## Computed maximum zone-centre phonon frequency without LO shift, minimum direct gap and electronic permittivity across crystals that contain strontium

Calculated with PBEsol in the unnamed code, the maximum zone-centre phonon frequency without LO shift, minimum direct gap and electronic permittivity of 14 crystals that contain strontium are collected in the table below.

```
crystal	structure	max. phonon at Γ, no LO shift (cm⁻¹)	minimum direct gap (eV)	electronic relative permittivity
Ba2SrTi3O9	P-3m1	767	1.971	6.6
SrAg2O2	I4_1/amd	544	1.511	6.3
SrTiO3	Amm2	546	2.312	6.2
SrTiO3	R3c	823	2.133	6.1
BaSrTi2O6	Cm	735	2.369	6.1
Sr2SiGeN4	I-4	833	3.500	5.5
Sr2ZrTiO6	I4/m	807	2.737	5.4
BaSrZr2O6	Imm2	783	3.595	4.8
SrHfO3	R-3c	812	4.068	4.5
Sr4GeSnO8	C2/m	770	2.836	4.1
SrH2	fluorite	857	2.599	3.8
SrC2	C2/m	1878	2.500	3.7
SrCl2	fluorite	180	5.341	3.0
SrF2	Pnma	368	7.189	2.5
```

By and large, electronic permittivity decreases as minimum direct gap increases across these crystals. Compare Sr2SiGeN4 with SrC2. The minimum direct gap of Sr2SiGeN4 is larger (3.500 eV against 2.500 eV), yet its electronic permittivity (5.5) is higher than that of SrC2 (3.7). The 9 crystals that contain oxygen have a mean electronic permittivity of 5.6. The others average 3.7. The highest electronic permittivity in the table belongs to Ba2SrTi3O9 (6.6), the lowest to SrF2 (2.5).